Crystals of space group I-4: calculated static permittivity and Debye temperature

Here we look at 9 crystals of space group I-4. Their static permittivity and Debye temperature, as listed below, are results of calculations with PBEsol, performed in VASP.

| crystal | static relative permittivity | elastic Debye temperature (K) |
|---|---|---|
| BPO4 | 4.9 | 688 |
| BAsO4 | 5.8 | 489 |
| BNO4 | 6.3 | 925 |
| BSbO4 | 6.9 | 313 |
| Li2LuYF8 | 8.1 | 376 |
| Li2AlGaTe4 | 9.2 | 181 |
| BaSrMo2O8 | 10.1 | 325 |
| HgAl2Se4 | 11.5 | 219 |
| BBiO4 | 12.6 | 200 |

In most cases, a crystal whose Debye temperature is higher has a static permittivity that is lower. Not every crystal fits this picture. For HgAl2Se4 the Debye temperature is 219 K, which is higher than the 181 K of Li2AlGaTe4, but for Li2AlGaTe4 the static permittivity is 9.2, and that of HgAl2Se4, 11.5, is higher. If we separate the 5 crystals that contain boron from the rest, we find an average static permittivity of 7.3 for this group and 9.7 for the remaining crystals.